# Films that contain hafnium: computed mean nearest-neighbour distance and surface energy

Calculations with PET-OMat-S, carried out in UPET, give the mean nearest-neighbour distance and surface energy of the 16 films that contain hafnium listed below.

```
crystal          crystal structure    film  mean nearest-neighbour distance (Å)  surface energy (J/m²)
Hf3WO8(100)                   Cmmm   3.4 Å                                 2.02                   1.76
ZrHfN2(010)                   Pmmn   6.8 Å                                 2.23                   1.15
HfTiCu2Ge2(100)               I4mm   7.4 Å                                 2.57                   1.86
ZrHf2C3(10-10)               P-3m1   5.7 Å                                 2.13                   3.48
Hf2Ta3(001)                   C2/m  14.5 Å                                 2.80                   1.95
BaHfN2(11-20)                  R3m   5.5 Å                                 2.14                   0.78
HfVSi4(010)                   Amm2   7.1 Å                                 2.49                   1.68
HfTa2NbC4(010)                C2/m   7.9 Å                                 2.16                   3.03
HfPdBi(110)                   I4mm  14.3 Å                                 2.82                   0.91
Hf3Ge2(100)                 P4/mbm  10.8 Å                                 2.70                   2.08
Zr2HfN3(10-10)               P-3m1   8.3 Å                                 2.15                   2.29
HfNbCN(110)                 P4/mmm   9.0 Å                                 2.17                   1.15
HfSnSe4(001)                I4_1/a   3.4 Å                                 2.62                   0.33
ZrHf2TiN4(010)                C2/m   4.7 Å                                 2.09                   2.49
HfTiO4(001)                   C2/m  19.5 Å                                 1.91                   1.14
Hf3P2(010)                    Pnma   7.1 Å                                 2.60                   1.92
```

Judging from these values, mean nearest-neighbour distance and surface energy are not related in any evident manner. For BaHfN2(11-20), the mean nearest-neighbour distance is 2.14 Å and the surface energy is 0.78 J/m². For Zr2HfN3(10-10), the mean nearest-neighbour distance is nearly the same at 2.15 Å, while the surface energy is clearly different at 2.29 J/m². Of all the entries, HfPdBi(110) reaches the largest mean nearest-neighbour distance and HfTiO4(001) the smallest mean nearest-neighbour distance, at 2.82 Å and 1.91 Å respectively.